We calculated the bulk modulus, Poisson's ratio and density of 15 crystals that contain selenium with PBE+D3(BJ), using the unnamed plane-wave code, and collect the values below.

| crystal | bulk modulus (GPa) | Poisson's ratio | density (g/cm³) |
|---|---|---|---|
| W2Te3Se (P-6m2) | 51 | 0.17 | 9.94 |
| Mo4Te3Se3S2 (P3m1) | 54 | 0.20 | 7.16 |
| ZrHf3Se8 (P-3m1) | 37 | 0.20 | 7.16 |
| PtSnSe2S2 (P3m1) | 42 | 0.25 | 6.82 |
| ZrHfSe4 (P2/m) | 37 | 0.20 | 6.66 |
| Zr2Te3Se (P3m1) | 35 | 0.32 | 6.34 |
| GeSnSe4 (P-3m1) | 36 | 0.29 | 5.91 |
| TiSnSe3S (Pm) | 33 | 0.28 | 5.26 |
| GeSn2Se3S3 (P31m) | 36 | 0.25 | 5.14 |
| GeSnSe2S2 (Pm) | 37 | 0.25 | 5.10 |
| Sn3SeS5 (P3m1) | 35 | 0.24 | 4.77 |
| Al3Ga5Se8 (P3m1) | 31 | 0.25 | 4.50 |
| SiGeSe2S2 (P2_1/m) | 41 | 0.25 | 4.43 |
| Se2S (C2) | 22 | 0.23 | 4.40 |
| Al4Te2SeS (P3m1) | 29 | 0.25 | 3.70 |

In most pairs of crystals, the one with the higher density also has the higher bulk modulus. Compare Zr2Te3Se and SiGeSe2S2: the density is 6.34 g/cm³ for Zr2Te3Se and 4.43 g/cm³ for SiGeSe2S2, while the bulk modulus is 35 GPa and 41 GPa. Against the tendency, the bulk modulus of Zr2Te3Se is lower. The density barely separates SiGeSe2S2 (4.43 g/cm³) from Se2S (4.40 g/cm³), while the bulk modulus does: 41 GPa against 22 GPa. The 4 crystals that contain tellurium have a mean bulk modulus of 42 GPa, the others one of 35 GPa.